## Films that contain niobium: surface energy and mean nearest-neighbour distance

This entry lists 12 films that contain niobium together with their surface energy and mean nearest-neighbour distance, which I obtained from PET-OMat-S calculations in UPET.

```
crystal             crystal structure    film  surface energy (J/m²)  mean nearest-neighbour distance (Å)
NbVO4(100)                    P-42_1m   7.0 Å                   0.93                               1.9260
ZrTiNbN3(110)                    I4mm   4.4 Å                   1.01                               2.1163
TiNbGe4(110)                     F222   6.5 Å                   1.29                               2.5604
TiNbSiGe(010)                      Cm   7.2 Å                   1.58                               2.6023
HfNbN2(11-20)                   P-3m1   7.5 Å                   2.06                               2.1304
Nb3AsP2(010)                     Imm2   5.1 Å                   2.33                               2.4862
TaNbAsP(010)                     Imm2  10.2 Å                   2.40                               2.5383
TaNbMo3(11-20)                    R3m   4.5 Å                   2.54                               2.5570
TiNb3Al2Ru6(10-10)              P-3m1   3.8 Å                   2.56                               2.5055
Ta2Nb3N5(100)                      C2  20.7 Å                   2.71                               2.1970
NbW2Mo2(010)                     Fmm2   6.7 Å                   2.89                               2.7056
NbMnB2(010)                      Amm2   4.8 Å                   3.17                               1.9884
```

Of all entries, NbMnB2(010) comes out with the highest surface energy (3.17 J/m²), while NbVO4(100) has the lowest (0.93 J/m²). There is no clear tendency linking the surface energy to the mean nearest-neighbour distance among these crystals. The 4 crystals that contain titanium have a mean surface energy of 1.61 J/m², the others one of 2.38 J/m². TiNbGe4(110) and TaNbAsP(010) have nearly the same mean nearest-neighbour distance (2.5604 Å and 2.5383 Å), but clearly different values of surface energy: 1.29 J/m² and 2.40 J/m².